On the band gaps of crystals of space group Pm that contain oxygen

Using VASP 6.6.1 with PBE+U, the band gaps were computed for 9 crystals of space group Pm that contain oxygen. The table below summarises the results. The crystal structures had been relaxed with PBEsol before these calculations were made. The column of mean atomic mass followed from the formula alone and was not part of the calculated results. The calculations said nothing about whether all of these crystals could be made. Several of them had only been proposed on paper.

```
crystal	mean atomic mass (u)	band gap (eV)
Zr2HfTiO8	45	3.63
ZrHf2TiO8	52	3.62
CdSiH2O4	26	2.35
CdGeH2O4	31	1.47
CdSnH2O4	37	1.18
Zn3CdSO3	49	0.70
ZrHfTiNbO8	45	0.69
ZrTiNb2O8	38	0.00
TiNbV2O8	31	0.00
```

The band gap decreased steadily along the series CdSiH2O4 2.35 eV, CdGeH2O4 1.47 eV, CdSnH2O4 1.18 eV, in which a single element was replaced by the one below it in the same group. Across these crystals, the band gap varied without any evident pattern with respect to the mean atomic mass.